The distance to the site's neighbours, substitution energy and density of states near the Fermi level of 13 point defects in crystals that contain boron are listed in the table below. All values were calculated with r2SCAN in the unnamed code.

| crystal | crystal structure | defect | mean distance to neighbours (Å) | substitution energy (eV) | DOS within 0.4 eV of the Fermi level (states/eV per atom) |
|---|---|---|---|---|---|
| ThB2C | R-3m | O-doped, cell of 24 atoms | 1.4730 | -0.15 | 0.265 |
| B13C2 | R-3m | N-doped, cell of 60 atoms | 1.7464 | 0.29 | 0.158 |
| AlMoB | Cmcm | C-doped, cell of 30 atoms | 1.7514 | 2.62 | 0.222 |
| Ni2B | I4/mcm | P-doped, cell of 24 atoms | 2.2123 | -0.07 | 0.599 |
| WB2 | P6_3/mmc | Mn-doped, cell of 48 atoms | 2.3004 | 0.74 | 0.265 |
| TiB2 | P6/mmm | V-doped, cell of 24 atoms | 2.3535 | 1.08 | 0.181 |
| ThWB4 | Cmmm | Ta-doped, cell of 24 atoms | 2.4635 | -0.80 | 0.230 |
| TiNbB2 | Amm2 | Mg-doped, cell of 28 atoms | 2.4712 | 2.70 | 0.369 |
| ZrB2 | P6/mmm | Mo-doped, cell of 54 atoms | 2.5199 | 2.59 | 0.149 |
| MgB2 | P6/mmm | Sn-doped, cell of 72 atoms | 2.5323 | 2.47 | 0.208 |
| AlGaInBSb4 | Cm | Ge-doped, cell of 32 atoms | 2.7262 | 0.93 | 0.117 |
| ThTiB4 | Cmmm | Lu-doped, cell of 24 atoms | 2.8723 | 0.12 | 0.330 |
| ThOs2B2 | Fddd | La-doped, cell of 30 atoms | 3.0371 | 0.16 | 0.295 |

Values of the distance to the site's neighbours range from 1.4730 Å for O-doped ThB2C to 3.0371 Å for La-doped ThOs2B2. For the crystals considered here, substitution energy and distance to the site's neighbours vary largely independently of each other. For C-doped AlMoB and Mo-doped ZrB2, the substitution energy is almost identical (2.62 eV against 2.59 eV), whereas the distance to the site's neighbours differs clearly (1.7514 Å against 2.5199 Å). Only neutral defects are considered, with energies referred to the pure elements as the source and sink of atoms.